**Crystals of space group Pm-3: lattice parameter a and density**

Calculations with LDA, performed in SIESTA, provide the lattice parameter a and density of the 7 crystals of space group Pm-3 gathered in the following table. Note that the mean atomic mass is determined by the composition, not by the calculations.

```
crystal  mean atomic mass (u)   a (Å)  density (g/cm³)
Nb6AlAs                    82  5.0886             8.31
Nb6AlP                     77  5.0482             7.94
Nb6AlSn                    88  5.1781             8.41
Nb6SnPb                   110  5.2631            10.06
Nb6AlSb                    88  5.1697             8.49
Nb6AlBi                    99  5.2108             9.31
Nb6AlGa                    82  5.1004             8.19
```

Of all entries, Nb6SnPb shows the largest lattice parameter a and Nb6AlP the smallest. A higher mean atomic mass generally goes along with a larger lattice parameter a in this set. A consistent rise in lattice parameter a appears down the group in the series Nb6AlP 5.0482 Å, Nb6AlAs 5.0886 Å, Nb6AlSb 5.1697 Å, Nb6AlBi 5.2108 Å.

Volumes from LDA tend to be a little smaller than measured ones, so the densities come out slightly high.